## Films that contain cadmium: mean nearest-neighbour distance and band gap

The table covers 14 films that contain cadmium. Its columns give the mean nearest-neighbour distance and band gap, computed with PBEsol in GPAW 26.7.0.

| crystal | crystal structure | film | mean nearest-neighbour distance (Å) | band gap (eV) |
|---|---|---|---|---|
| Zn2CdO3(110) | Cmc2_1 | 10.1 Å | 1.964 | 0.76 |
| Cd2SnO4(010) | Pbam | 14.9 Å | 2.106 | 0.56 |
| Mg2CdO3(110) | I4/mmm | 8.9 Å | 2.126 | 1.44 |
| MgCdSeS(11-20) | P3m1 | 6.3 Å | 2.453 | 2.39 |
| MnCdSeS(11-20) | R3m | 5.7 Å | 2.506 | 0.00 |
| Cd4BiPCl2(11-20) | – | 9 Å, Bi at the surface | 2.549 | 0.66 |
| CdHgTeS(11-20) | – | 8 Å, Te at the surface | 2.570 | 1.43 |
| Cd2AsBr(11-20) | P3m1 | 8.9 Å | 2.582 | 0.82 |
| CdSe(110) | zinc blende | 12.9 Å | 2.593 | 1.12 |
| ZnCdTe2(11-20) | R3m | 8.9 Å | 2.638 | 1.60 |
| CdSn2As2(11-20) | R-3m | 6.1 Å | 2.693 | 0.00 |
| Ca2MgCdSi2(11-20) | – | 9 Å, Cd at the surface | 2.798 | 0.00 |
| Li2TlCd(110) | F-43m | 9.5 Å | 2.845 | 0.00 |
| CsCdBr3(10-10) | P6_3/mmc | 6.6 Å | 2.920 | 3.23 |

A near match in band gap (1.44 eV for Mg2CdO3(110), 1.43 eV for CdHgTeS(11-20)) does not mean a near match in mean nearest-neighbour distance. Here it is 2.126 Å against 2.570 Å. Sorting by band gap does not sort by mean nearest-neighbour distance. In this set they seem unrelated.